The band gap, volume per atom and density of 12 crystals of space group P4_2/nmc were computed in the unnamed plane-wave code at the r2SCAN level and are listed here.

```
crystal  band gap (eV)  volume per atom (Å³)  density (g/cm³)
HfO2               5.3                11.094           10.502
HfSe2              0.5                23.769            7.835
SnO2               1.7                11.399            7.318
Nb4O5              0.0                11.858            7.027
HfS2               1.1                20.462            6.563
ZrO2               4.6                11.302            6.035
Zn3Sb2             0.0                24.709            5.909
ZrSe2              0.8                24.138            5.714
Zn3P2              0.7                18.279            4.689
TiO2               2.9                 9.838            4.494
ZrS2               1.1                20.807            4.132
TiS2               0.2                18.301            3.387
```

Where the volume per atom is larger, the band gap is usually smaller. Compare ZrSe2 with Nb4O5: the volume per atom is 24.138 Å³ against 11.858 Å³, while the band gap is 0.8 eV against 0.0 eV, so ZrSe2 has the larger band gap despite the larger volume per atom.

ZrS2 is a further exception. Its volume per atom is larger than that of Zn3P2 (20.807 Å³ against 18.279 Å³), yet its band gap is larger than that of Zn3P2 (1.1 eV against 0.7 eV). The largest volume per atom in the table belongs to Zn3Sb2, at 24.709 Å³, and the smallest to TiO2, at 9.838 Å³.